**Antimony-doped crystals, calculated change in volume per atom and substitution energy**

Using MACE with MACE-MPA-0, we computed the change in volume per atom and substitution energy of 10 antimony-doped crystals. The table gives the values.

| crystal | crystal structure | defect | change in volume (%) | substitution energy (eV) |
|---|---|---|---|---|
| Cu3PSe4 | I-42m | Sb-doped, cell of 40 atoms | 2.30 | -0.1 |
| MgZnSe2 | I-42d | Sb-doped, cell of 32 atoms | 1.83 | 3.4 |
| Al5As2P3 | R3m | Sb-doped, cell of 30 atoms | 1.44 | 1.0 |
| GaAs | wurtzite | Sb-doped, cell of 36 atoms | 1.22 | 1.5 |
| MgZnCd4Te6 | Cm | Sb-doped, cell of 36 atoms | 1.15 | 1.9 |
| In2CdTe4 | I-4 | Sb-doped, cell of 35 atoms | 0.85 | 1.8 |
| CdSnAs2 | I-42d | Sb-doped, cell of 32 atoms | 0.55 | 0.6 |
| CaCeZr2O7 | Imma | Sb-doped, cell of 44 atoms | 0.14 | 4.7 |
| MnBi2Se4 | C2/m | Sb-doped, cell of 28 atoms | 0.03 | 0.3 |
| Si2GeSn | P-4m2 | Sb-doped, +0.75% biaxial strain in the (001) plane, cell of 32 atoms | -0.10 | 0.2 |

Of the crystals in the table, Sb-doped CaCeZr2O7 had the highest substitution energy (4.7 eV) and Sb-doped Cu3PSe4 the lowest substitution energy (-0.1 eV). We found no clear connection between the substitution energy and the change in volume per atom of these crystals.

We considered neutral defects only, with energies given for exchange of atoms with the pure elements.